## Surface energy and band gap for a set of films that contain sulfur

The table below lists the surface energy and band gap of 13 films that contain sulfur, calculated with PBEsol in GPAW with local orbitals.

\begin{tabular}{lrrrr}
\hline
crystal & crystal structure & film & surface energy (J/m²) & band gap (eV) \\
\hline
LiGaS2(010) & Pna2\_1 & 7.9 Å & 0.580 & 2.91 \\
ZnS(11-20) & wurtzite & 7.6 Å & 0.574 & 2.75 \\
MgS(001) & rock salt & 7.8 Å & 0.613 & 2.72 \\
CuInS2(110) & I-42d & 3.9 Å & 0.528 & 1.47 \\
CdHgTeS(11-20) & P3m1 & 6.6 Å & 0.256 & 1.42 \\
Pb3SeS2(010) & Immm & 9.0 Å & 0.354 & 0.80 \\
Pb6SeS5(10-10) & P-3m1 & 10.9 Å & 0.587 & 0.75 \\
TiCu4S4(001) & I-42m & 5.2 Å & 0.582 & 0.71 \\
GeS(11-20) & R3m & 16.9 Å & 0.488 & 0.60 \\
CuBiS2(010) & Pnma & 7.8 Å & 0.512 & 0.44 \\
MgCdS2(110) & P4/mmm & 10.6 Å & 0.493 & 0.43 \\
NbCo2SbS2(100) & Pmn2\_1 & 3.6 Å & 1.093 & 0.20 \\
Cu2GeS3(010) & Cc & 5.6 Å & 0.576 & 0.00 \\
\hline
\end{tabular}

Of all entries, NbCo2SbS2(100) has the highest surface energy, at 1.093 J/m², while CdHgTeS(11-20) has the lowest surface energy, at 0.256 J/m². No consistent tendency linking band gap to surface energy can be made out from these data.